Band gaps for a set of crystals of space group P4/nmm that contain oxygen

For 8 crystals of space group P4/nmm that contain oxygen, the band gaps were calculated with r2SCAN+D3(BJ) using VASP 6.6.1. The results are collected in the following table. The crystal structures were relaxed beforehand with PBE+D3(BJ). Unlike the other columns, the mean atomic mass is not obtained from the calculations but from the composition.

| crystal | mean atomic mass (u) | band gap (eV) |
|---|---|---|
| ZnSnO2 | 54.0 | 1.50 |
| CuSnO2 | 53.6 | 0.00 |
| LaBiS2O | 85.6 | 1.10 |
| CdSnO2 | 65.8 | 1.14 |
| MgSnO2 | 43.8 | 1.70 |
| NdIO | 95.7 | 1.62 |
| SnPbO2 | 89.5 | 0.69 |
| Bi2S2O | 99.6 | 1.09 |

No clear relation between the mean atomic mass and the band gap is apparent in this table. For ZnSnO2 and CuSnO2 the mean atomic mass is 54.0 u and 53.6 u, nearly equal, whereas the band gap is clearly different, 1.50 eV and 0.00 eV. The band gap ranges from 0.00 eV for CuSnO2 to 1.70 eV for MgSnO2.